The following table holds calculated formation energy and band gap for 14 crystals of four elements. Quantum ESPRESSO was used with PBE for all of them.

| crystal | structure | formation energy (eV/atom) | band gap (eV) |
|---|---|---|---|
| Cs2BiPO4 | C2 | -1.4784 | 1.87 |
| LaLu2YO6 | P4/mmm | -3.0515 | 2.08 |
| Pd4Ir2SiGe2 | Pm | -0.4174 | 0.00 |
| Li4IrRuO6 | C2 | -1.4625 | 0.00 |
| GaIn3As2N2 | Cmm2 | 0.0799 | 0.00 |
| YAl3Ga2N6 | Pmm2 | -0.7180 | 0.39 |
| Ti3NbSi2Ge2 | Pmmm | -0.4417 | 0.00 |
| SrCaTi2O6 | I-42m | -3.1374 | 2.18 |
| ZnCd2SeS2 | P3m1 | -0.6669 | 1.00 |
| AlB2P2N | P3m1 | 0.0403 | 0.00 |
| MnCoNi5Pt | Pmmm | -0.0711 | 0.00 |
| BaSr2Ti3O9 | Cmmm | -3.1262 | 1.80 |
| Zr2HfCN2 | C2/c | -1.5346 | 0.00 |
| TiNbVN3 | P-6m2 | -1.2145 | 0.00 |

The formation energy ranges from -3.1374 eV/atom for SrCaTi2O6 to 0.0799 eV/atom for GaIn3As2N2. Compare the formation energy with the band gap. Where the formation energy is higher, the band gap tends to be smaller. Not every pair follows the trend. For ZnCd2SeS2, the formation energy is -0.6669 eV/atom and the band gap is 1.00 eV. For Zr2HfCN2, they are -1.5346 eV/atom and 0.00 eV. So ZnCd2SeS2 has the higher formation energy but the larger band gap. The mean formation energy is -2.4512 eV/atom for the 5 crystals that contain oxygen. It is -0.5493 eV/atom for the others.